Data on crystals that contain lead: transverse speed of sound, Poisson's ratio and density

The table below lists the transverse speed of sound, Poisson's ratio and density of 8 crystals that contain lead, all calculated with r2SCAN in VASP 6.6.1.

```
crystal           structure  transverse speed of sound (km/s)  Poisson's ratio  density (g/cm³)
PbO2                   Pbcn                               2.2           0.3363              9.6
BaPbO3     cubic perovskite                               2.9           0.2536              8.1
PbSe              rock salt                               1.9           0.2600              8.1
Pb4Te3Se              Pm-3m                               1.8           0.2522              8.0
SnPb2Se3              P-3m1                               2.0           0.2547              7.4
GeSnPb2               P-4m2                               1.6           0.2974              7.1
Ba2TiPbO6              P4mm                               3.3           0.2443              7.1
SnPb2S3               P-3m1                               2.2           0.2616              6.7
```

Within this set, knowing the density of a crystal says little about its Poisson's ratio. Taken separately, the 3 crystals that contain tin average 7.1 g/cm³ in density, and the rest average 8.2 g/cm³.